For each of 6 single layers, the effective hole mass and mean nearest-neighbour distance were calculated with rev-vdW-DF2 in CP2K 2026.2 and entered in the table below.

| crystal | hole mass (mₑ) | mean nearest-neighbour distance (Å) |
|---|---|---|
| GeTe | 0.153 | 2.76 |
| Sn2Se3S | 0.404 | 2.70 |
| SnS2 | 0.462 | 2.62 |
| WMoTe2S2 | 2.068 | 2.52 |
| InBrO | 1.323 | 2.35 |
| WMoO6 | 1.144 | 1.78 |

GeTe shows the largest mean nearest-neighbour distance in the table (2.76 Å), WMoO6 the smallest (1.78 Å). Sorting the table by mean nearest-neighbour distance shows the effective hole mass decreasing for the most part. The tendency fails for WMoTe2S2 relative to WMoO6: the mean nearest-neighbour distance is larger for WMoTe2S2 (2.52 Å, as against 1.78 Å), whereas the effective hole mass is larger (2.068 mₑ, as against 1.144 mₑ).